Table of maximum atomic spin moments for crystals that contain oxygen

The table lists maximum atomic spin moments for 13 crystals that contain oxygen, calculated with HSE06 in the unnamed plane-wave code. The crystal structures had been relaxed with PBE before these calculations. The mean atomic mass requires no calculation, only the formula.

```
crystal     structure  mean atomic mass (u)  max. spin moment of an atom (μB)
Gd2O3            R-3c                  72.5                              6.87
Gd2LuScO6      P2_1/c                  63.0                              6.87
Fe4O5            Cmcm                  33.7                              3.83
Na3LiFe4O8         P1                  26.7                              3.74
AlCo2O4        spinel                  29.8                              2.93
CrAgO2           C2/m                  48.0                              2.47
Cr3TeO8            Pm                  34.3                              2.22
RbKNiO2          Cmcm                  43.1                              1.41
Ba3LiRu2O9   P6_3/mmc                  51.0                              1.29
Ni2O3            R-3c                  33.1                              1.18
NbVO4            Pmma                  34.6                              1.16
Cu4SiGeO8         I-4                  34.5                              0.80
CuSnO3            R-3                  46.1                              0.69
```

Although Fe4O5 and Ni2O3 have almost equal mean atomic mass (33.7 u, 33.1 u), the maximum atomic spin moment is 3.83 μB for Fe4O5 and 1.18 μB for Ni2O3. No clear link between mean atomic mass and maximum atomic spin moment appears in these data.